The Debye temperature, mean nearest-neighbour distance and Young's modulus of 8 crystals of space group Cmme were computed at the PET-OMat-S level with UPET 0.3.1. The table below collects the results.

| crystal | elastic Debye temperature (K) | mean nearest-neighbour distance (Å) | Young's modulus (GPa) |
|---|---|---|---|
| ScGeBiTe4 | 199.8 | 2.963 | 58.01 |
| Mg3SbAs | 290.1 | 2.723 | 58.49 |
| LiSbSe2 | 257.9 | 2.818 | 64.00 |
| Al2CuRu | 408.9 | 2.560 | 152.85 |
| HfCoPtSi2 | 363.7 | 2.412 | 207.54 |
| HfCoNiSi2 | 425.3 | 2.366 | 209.75 |
| HfCoIrSi2 | 390.1 | 2.406 | 236.28 |
| WMoSi4 | 615.0 | 2.606 | 380.81 |

At 2.963 Å, ScGeBiTe4 showed the largest mean nearest-neighbour distance of the table. HfCoNiSi2 showed the smallest mean nearest-neighbour distance, at 2.366 Å. Crystals with a larger mean nearest-neighbour distance mostly had a lower Young's modulus. One exception was WMoSi4: its mean nearest-neighbour distance was larger than that of HfCoPtSi2 (2.606 Å against 2.412 Å), yet its Young's modulus was higher (380.81 GPa against 207.54 GPa).